Crystals of three elements and their calculated volume per atom and formation energy

The table summarizes the volume per atom and formation energy computed for 17 crystals of three elements, using the PW91 method as implemented in VASP. The mean atomic mass is not a calculated result but follows directly from the chemical formula.

| crystal | structure | volume per atom (Å³) | formation energy (eV/atom) | mean atomic mass (u) |
|---|---|---|---|---|
| Mg2SnO4 | spinel | 11.6 | −2.35 | 33.0 |
| KTiO3 | P4mm | 15.5 | −2.33 | 27.0 |
| Re2MoO9 | Cmmm | 15.1 | −1.76 | 51.0 |
| Zn2SnO4 | spinel | 12.0 | −1.48 | 44.8 |
| V6PN2 | P312 | 11.9 | −0.69 | 40.5 |
| NaAlPt3 | P6/mmm | 17.7 | −0.61 | 127.0 |
| LiMgPt4 | P-6 | 15.3 | −0.56 | 135.3 |
| GePbSe2 | P4/mmm | 26.7 | −0.34 | 109.4 |
| GaAuSe2 | P3m1 | 26.8 | −0.24 | 106.2 |
| In7Au4Sn | P-43m | 25.1 | −0.24 | 142.5 |
| CuAuSn2 | P-3m1 | 21.6 | −0.12 | 124.5 |
| Cu5AgSn6 | R-3 | 20.2 | −0.01 | 94.8 |
| Cu3AuGe4 | P2/m | 17.1 | 0.06 | 84.8 |
| MgCo4Ge | P-6m2 | 12.1 | 0.10 | 55.4 |
| ScAgC2 | P4/nmm | 13.0 | 0.13 | 44.2 |
| ScHgC2 | P4/nmm | 16.8 | 0.27 | 67.4 |
| Ge3Sn4C | P-43m | 26.3 | 0.35 | 88.1 |

As a general tendency, crystals whose volume per atom is larger also have a higher mean atomic mass. One counterexample is found in Ge3Sn4C, whose volume per atom is larger than that of LiMgPt4 (26.3 Å³ against 15.3 Å³) while its mean atomic mass is lower (88.1 u against 135.3 u). Averaged over the 4 crystals that contain gold, the volume per atom amounts to 22.7 Å³. The average over the rest of the table is 16.5 Å³.